Computed density and lattice parameter a of crystals of the CsCl type

This record gives calculated density and lattice parameter a for 9 crystals of the CsCl type. The calculations were run in the unnamed code with PBEsol+D4. No calculation was needed for the mean atomic mass, which followed from the formula.

| crystal | density (g/cm³) | a (Å) | mean atomic mass (u) |
|---|---|---|---|
| NaCl | 2.4 | 3.43 | 29.22 |
| CsI | 4.9 | 4.45 | 129.91 |
| AlNi | 6.2 | 2.84 | 42.84 |
| YCu | 6.4 | 3.40 | 76.23 |
| TiCo | 7.1 | 2.93 | 53.40 |
| TlCl | 7.2 | 3.82 | 119.91 |
| LaSe | 7.6 | 3.62 | 108.94 |
| PbTe | 9.5 | 3.88 | 167.40 |
| InPd | 10.9 | 3.23 | 110.62 |

The lattice parameter a ranged from 2.84 Å for AlNi to 4.45 Å for CsI. A larger lattice parameter a mostly went together with a higher mean atomic mass. Against the tendency, NaCl shows a larger lattice parameter a than TiCo (3.43 Å vs. 2.93 Å), while its mean atomic mass is lower (29.22 u vs. 53.40 u).